How crystals that contain lanthanum compare: formation energy, mean nearest-neighbour distance and maximum zone-centre phonon frequency without LO shift

Here are 8 crystals that contain lanthanum with their formation energy, mean nearest-neighbour distance and maximum zone-centre phonon frequency without LO shift. None of these numbers were measured. They come from PBE calculations run in VASP 6.6.1.

```
crystal            formation energy (eV/atom)  mean nearest-neighbour distance (Å)  max. phonon at Γ, no LO shift (cm⁻¹)
LaCl3 (P6_3/m)                         −2.449                                2.957                                240.42
La2ZrS2N2 (P-6m2)                      −1.397                                2.515                                453.92
LaNbO4 (P-4m2)                         −2.831                                2.159                                609.89
La2Be3P4 (P-6m2)                       −0.684                                2.303                                698.01
KLaTi2O6 (Pmm2)                        −3.070                                2.066                                707.66
LaYAl2O6 (I-42m)                       −3.294                                2.012                                737.37
LaScAl2O6 (I-42m)                      −3.187                                1.989                                745.66
KLaMgTeO6 (F-43m)                      −2.151                                2.125                                760.83
```

The maximum zone-centre phonon frequency without LO shift ranges from 240.42 cm⁻¹ for LaCl3 up to 760.83 cm⁻¹ for KLaMgTeO6. Sort the crystals by maximum zone-centre phonon frequency without LO shift, and the mean nearest-neighbour distance mostly falls as you go. KLaMgTeO6 and LaYAl2O6 go against the trend. The maximum zone-centre phonon frequency without LO shift is 760.83 cm⁻¹ for KLaMgTeO6 and 737.37 cm⁻¹ for LaYAl2O6. But the mean nearest-neighbour distance is 2.125 Å for KLaMgTeO6 and 2.012 Å for LaYAl2O6, so it is larger for KLaMgTeO6. Group the crystals by whether they contain oxygen. The 5 that do have a mean maximum zone-centre phonon frequency without LO shift of 712.28 cm⁻¹. The others have 464.12 cm⁻¹. Calculations like these cannot tell whether every one of these crystals can actually be made. Some exist only on paper.